The table below lists the ionisation energy and band gap of 10 films that contain titanium. All values were calculated with LDA in GPAW. The crystal structures used here were relaxed beforehand with PBEsol.

| crystal | crystal structure | film | ionisation energy (eV) | band gap (eV) |
|---|---|---|---|---|
| Ti3Ta2O10(001) | – | 7 Å, Ta at the surface | 4.02 | 0.2 |
| TiSnS4(110) | Imma | 10.0 Å | 6.38 | 0.8 |
| TiSiC2(11-20) | P3m1 | 6.5 Å | 4.54 | 0.8 |
| BaTiAg2Se4(001) | I222 | 8.4 Å | 5.67 | 1.1 |
| Hf3Ti2O10(100) | – | 9 Å, Ti at the surface | 6.28 | 1.4 |
| ZrTiPb2O6(010) | Amm2 | 16.0 Å | 5.76 | 2.3 |
| ZrTiO4(100) | Pmma | 7.8 Å | 7.01 | 2.4 |
| TiO2(001) | C2/m | 12.5 Å | 7.27 | 2.5 |
| HfTiO4(100) | P-42_1m | 9.4 Å | 7.89 | 2.9 |
| TiGe2O6(001) | C2 | 17.3 Å | 8.64 | 3.6 |

Of the crystals in the table, TiGe2O6(001) has the largest band gap, at 3.6 eV, and Ti3Ta2O10(001) has the smallest, at 0.2 eV. In this table, a larger band gap mostly goes along with a higher ionisation energy. TiSnS4(110) and ZrTiPb2O6(010) are one counterexample. The band gap of ZrTiPb2O6(010) (2.3 eV) is larger than that of TiSnS4(110) (0.8 eV), but the ionisation energy of ZrTiPb2O6(010) (5.76 eV) is lower than that of TiSnS4(110) (6.38 eV). If only the 7 crystals that contain oxygen are considered, the mean band gap is 2.2 eV. The remaining crystals give a mean of 0.9 eV.